The table lists the shear modulus, minimum optical phonon frequency and mean nearest-neighbour distance of 13 crystals that contain ruthenium, calculated with SevenNet-0 in SevenNet.

| crystal | structure | shear modulus (GPa) | min. optical phonon at Γ (cm⁻¹) | mean nearest-neighbour distance (Å) |
|---|---|---|---|---|
| TiIr2RuO8 | Cmm2 | 65.23 | 113 | 1.975 |
| Al3CoNiRu | P4mm | 58.51 | 102 | 2.509 |
| Al4Co2PtRu | Cmmm | 54.71 | 75 | 2.526 |
| CoCuPtRu | P4mm | 52.65 | 75 | 2.553 |
| Al4CoNi2Ru | R-3m | 45.91 | 110 | 2.492 |
| SrCaRu2O6 | Imm2 | 38.49 | 43 | 2.085 |
| Fe2RuBiO6 | R3 | 37.87 | 101 | 2.058 |
| PdRuSiGe | Pmn2_1 | 37.79 | 60 | 2.442 |
| SrZrRu2O6 | Fm-3m | 23.52 | −361 | 2.126 |
| Zn4CuRu | P6/mmm | 19.80 | −48 | 2.516 |
| Ni4RuSi10 | R-3m | 17.62 | 34 | 2.350 |
| PdRuGe2 | P2_1 | 17.51 | 54 | 2.491 |
| Ru6Si2B | P-62m | 16.85 | 31 | 2.349 |

The shear modulus ranges from 16.85 GPa for Ru6Si2B to 65.23 GPa for TiIr2RuO8. On the whole, the shear modulus is higher where the minimum optical phonon frequency is higher. The tendency does not hold for PdRuGe2 and SrZrRu2O6: PdRuGe2 has the higher minimum optical phonon frequency, 54 cm⁻¹ against −361 cm⁻¹, but a lower shear modulus, 17.51 GPa against 23.52 GPa. A mean shear modulus of 52.95 GPa is found for the 4 crystals that contain cobalt, and one of 30.52 GPa for the others. Should the phonon table contain a negative frequency, read it as an imaginary frequency. The structure is then not stable in the form that was computed.